**Overview of films that contain sulfur with calculated band gap, ionisation energy and electron affinity**

Below are 7 films that contain sulfur, each with its band gap, ionisation energy and electron affinity as calculated with r2SCAN+SOC in the unnamed code. All calculations use structures relaxed beforehand with r2SCAN.

```
crystal,crystal structure,film,band gap (eV),ionisation energy (eV),electron affinity (eV)
LaHS(100),P4/nmm,12.2 Å,1.126,4.0,2.9
CuAsS(100),Pnma,11.3 Å,0.304,4.4,4.1
Cu2GeS3(100),Imm2,3.7 Å,1.053,5.0,4.0
Ag2S(100),P4_32_12,4.5 Å,0.787,5.1,4.3
InCdSbS(11-20),R3m,6.6 Å,1.405,5.3,3.9
InBiS2(010),P2_1/m,11.1 Å,0.628,5.4,4.7
HgGeS(11-20),P3m1,5.3 Å,1.256,5.6,4.3
```

Ranking the crystals by electron affinity and by ionisation energy gives broadly similar orders, with a larger electron affinity usually meaning a higher ionisation energy. Counter to this tendency, the ionisation energy of CuAsS(100) (4.4 eV) is lower than that of InCdSbS(11-20) (5.3 eV), even though the electron affinity of CuAsS(100) is larger (4.1 eV vs 3.9 eV).